Maximum zone-centre phonon frequency without LO shift and birefringence for crystals that contain zinc

For 11 crystals that contain zinc, the maximum zone-centre phonon frequency without LO shift and birefringence were calculated with r2SCAN+D3(BJ)-ATM in the unnamed code. The values are given below.

| crystal | structure | max. phonon at Γ, no LO shift (cm⁻¹) | birefringence, extraordinary less ordinary index |
|---|---|---|---|
| ZnTe | zinc blende | 180.45 | 0.000 |
| ZnCO3 | R-3c | 1420.33 | -0.226 |
| Zn3CdS4 | P-43m | 328.23 | 0.000 |
| ZnSe | P4_2/mnm | 233.64 | 0.009 |
| ZnS | wurtzite | 344.98 | 0.024 |
| ZnCdC2O6 | R-3 | 1412.80 | -0.224 |
| Zn2SiSnO6 | R3 | 779.94 | -0.033 |
| Zn3BeS4 | P-43m | 499.27 | 0.000 |
| ZnS | zinc blende | 278.53 | 0.000 |
| MgZn3S4 | P3m1 | 399.01 | -0.016 |
| ZnGeO3 | R-3 | 713.10 | -0.043 |

Birefringence: maximum for ZnS (wurtzite) (0.024), minimum for ZnCO3 (-0.226). Crystals with a higher maximum zone-centre phonon frequency without LO shift mostly have a lower birefringence. Against the tendency, the birefringence of ZnS (wurtzite) is higher than that of ZnTe (0.024 against 0.000), although ZnS (wurtzite) has the higher maximum zone-centre phonon frequency without LO shift (344.98 cm⁻¹ against 180.45 cm⁻¹). The 4 crystals that contain oxygen have a mean birefringence of -0.132, the others one of 0.002.